Table of crystals that contain niobium: density of states near the Fermi level and formation energy

The table lists the density of states near the Fermi level and formation energy of 16 crystals that contain niobium. All values were calculated with rVV10 in VASP 6.6.1.

| crystal | structure | DOS within 0.2 eV of the Fermi level (states/eV per atom) | formation energy (eV/atom) |
|---|---|---|---|
| HfTa2NbN4 | Pmm2 | 0.45 | -1.24 |
| Ti2NbSe2S4 | P3m1 | 0.39 | -1.22 |
| Ta2NbVN4 | Pmm2 | 0.07 | -1.16 |
| TaNb2CN2 | P-6m2 | 0.43 | -0.88 |
| NbSe2 | P-3m1 | 0.64 | -0.77 |
| NbRuS4 | P-6m2 | 0.80 | -0.72 |
| NbFeSe2S2 | P-6m2 | 0.72 | -0.67 |
| TaNbTeSe3 | P3m1 | 0.95 | -0.64 |
| NbPtSe2S2 | C2/m | 0.60 | -0.54 |
| NbMoTeSe3 | P3m1 | 0.61 | -0.54 |
| NbWTeSe3 | P3m1 | 0.62 | -0.47 |
| Ti2NbSi4Ge2 | C222 | 0.33 | -0.34 |
| NbSnTeSe3 | P3m1 | 0.65 | -0.31 |
| NbSbTe4 | P-6m2 | 0.88 | -0.09 |
| NbSi4Ge2C3 | P3m1 | 0.31 | 0.13 |
| NbSi3Ge2C2 | P3m1 | 0.37 | 0.21 |

A clear link between formation energy and density of states near the Fermi level is not seen here. The crystals that contain nitrogen number 3. A mean density of states near the Fermi level of 0.32 states/eV per atom is found for them, against 0.61 states/eV per atom for the rest.

It cannot be concluded from calculations of this kind that every crystal listed can be made. Some of them exist only on paper.